The table below gives the shear modulus, elastic constant C11, Poisson's ratio and mean nearest-neighbour distance of 19 crystals with the Heusler structure, calculated with r2SCAN in the unnamed plane-wave code.

| crystal | shear modulus (GPa) | C11 (GPa) | Poisson's ratio | mean nearest-neighbour distance (Å) |
|---|---|---|---|---|
| Ac2ZnHg | 22.72 | 70.97 | 0.29 | 3.4430 |
| YInCu2 | 41.68 | 140.35 | 0.31 | 2.8563 |
| LiIn2Rh | 41.74 | 127.51 | 0.32 | 2.7991 |
| TaNbMo2 | 79.15 | 398.92 | 0.35 | 2.7864 |
| NbNiMo2 | 46.14 | 245.98 | 0.40 | 2.6885 |
| TiAl2Pt | 72.62 | 221.64 | 0.30 | 2.6865 |
| Ni2AuSn | 29.28 | 175.19 | 0.42 | 2.6558 |
| Ni2AgSn | 35.55 | 164.58 | 0.39 | 2.6507 |
| TiCo2Sn | 91.70 | 259.31 | 0.27 | 2.6227 |
| MnNi2Sn | 46.85 | 173.11 | 0.36 | 2.6068 |
| Al2CoAg | 48.53 | 177.04 | 0.35 | 2.6040 |
| Al2RhOs | 137.28 | 415.93 | 0.25 | 2.5861 |
| InFeCo2 | 74.68 | 220.57 | 0.30 | 2.5721 |
| LiCo2Sn | 78.72 | 210.81 | 0.26 | 2.5446 |
| Al2FeRh | 128.66 | 360.40 | 0.24 | 2.5252 |
| LiIr2Si | 141.04 | 480.28 | 0.27 | 2.4982 |
| MnGaCo2 | 101.69 | 258.43 | 0.27 | 2.4581 |
| AlFeCo2 | 119.31 | 390.53 | 0.25 | 2.4501 |
| TiBeCo2 | 126.05 | 366.67 | 0.25 | 2.4000 |

At 3.4430 Å, the mean nearest-neighbour distance of Ac2ZnHg is the largest in the set. At the other end is TiBeCo2, with 2.4000 Å. Crystals with a larger mean nearest-neighbour distance tend to have a lower shear modulus. Compare TaNbMo2 with MnNi2Sn: the mean nearest-neighbour distance is 2.7864 Å for TaNbMo2 and 2.6068 Å for MnNi2Sn, so TaNbMo2 has the larger mean nearest-neighbour distance. Its shear modulus, however, is higher, 79.15 GPa against 46.85 GPa. Al2RhOs and MnGaCo2 also run against the tendency: Al2RhOs has the larger mean nearest-neighbour distance (2.5861 Å against 2.4581 Å), yet its shear modulus is higher (137.28 GPa against 101.69 GPa). A similar mean nearest-neighbour distance does not mean a similar shear modulus. For Ni2AuSn and TiCo2Sn, the mean nearest-neighbour distance is 2.6558 Å and 2.6227 Å, while the shear modulus is 29.28 GPa and 91.70 GPa.